The following table gives calculated values for 18 crystals that contain oxygen. The maximum atomic spin moment and degree of spin polarisation near the Fermi level were computed with WC, and all runs were performed with SIESTA.

```
crystal            structure  max. spin moment of an atom (μB)  degree of spin polarisation (%)
VWO4                    Cmmm                              1.47                            33.81
BaFeO3      cubic perovskite                              2.92                            14.86
SrFeO2                P4/mmm                              2.87                            67.78
NbRuO4                  Cmmm                              0.14                             9.92
Mg2ZnCuO4                R3m                              0.57                            99.73
CuSO4                  F-43m                              0.54                            97.36
Sr2TaFeO6             P4/mmm                              3.32                            45.43
Sr2HfRuO6               I4/m                              1.30                            93.70
NiAuO2                  R-3m                              0.72                            65.32
FeHO2                 Pmn2_1                              0.93                            99.50
TiVO4                   Cmmm                              0.91                            99.49
VO2                 P4_2/mnm                              1.01                            94.91
Sc3TiO6                P-62m                              0.37                            52.98
Ca2AgOsO6              Fm-3m                              0.67                            55.96
NbFeSn2O6             P4/mmm                              3.18                            41.66
LaFeO3      cubic perovskite                              2.65                            54.87
NiAgO2                  R-3m                              0.65                            65.31
TaRuGePbO6             F-43m                              0.61                            39.07
```

No clear relation between maximum atomic spin moment and degree of spin polarisation near the Fermi level is apparent in this table. Of the crystals in the table, Mg2ZnCuO4 has the highest degree of spin polarisation near the Fermi level, at 99.73 %, and NbRuO4 the lowest, at 9.92 %. For BaFeO3 and SrFeO2, the maximum atomic spin moments agree closely, at 2.92 μB and 2.87 μB, whereas the degrees of spin polarisation near the Fermi level, 14.86 % and 67.78 %, are clearly distinct.